The table below lists the net spin moment per atom, density of states near the Fermi level and work function of 9 films that contain manganese, all calculated with LDA in SIESTA. The crystal structures had already been relaxed with PBE before these calculations were done.

```
crystal	crystal structure	film	net moment per atom (μB)	DOS within 0.2 eV of the Fermi level (states/eV per atom)	work function (eV)
MnZnPd4(010)	P2_1/m	8.3 Å	0.79	0.356	4.747
MnZnTe2(10-10)	P-3m1	10.7 Å	1.17	0.440	5.048
Mn3Sn(0001)	P6_3/mmc	6.5 Å	1.52	1.506	4.504
MnTe(10-10)	NiAs type	3.7 Å	2.07	0.861	4.749
Mn2GaSi(100)	Pmn2_1	3.8 Å	1.31	0.856	4.625
MnFeNi2(110)	P4/mmm	7.4 Å	1.94	0.967	4.410
CaMn5S6(100)	C2/m	16.6 Å	1.94	0.533	4.738
MnCoSi(100)	Pnma	5.7 Å	1.32	0.694	3.941
MnAlAu2(110)	Heusler	4.5 Å	1.13	0.516	4.721
```

The net spin moment per atom ranges from 0.79 μB for MnZnPd4(010) up to 2.07 μB for MnTe(10-10). In most cases a larger net spin moment per atom goes with a higher density of states near the Fermi level. MnTe(10-10) and Mn3Sn(0001) are a case where the tendency fails, since MnTe(10-10) has the larger net spin moment per atom (2.07 μB compared with 1.52 μB) but a density of states near the Fermi level that is lower (0.861 states/eV per atom compared with 1.506 states/eV per atom).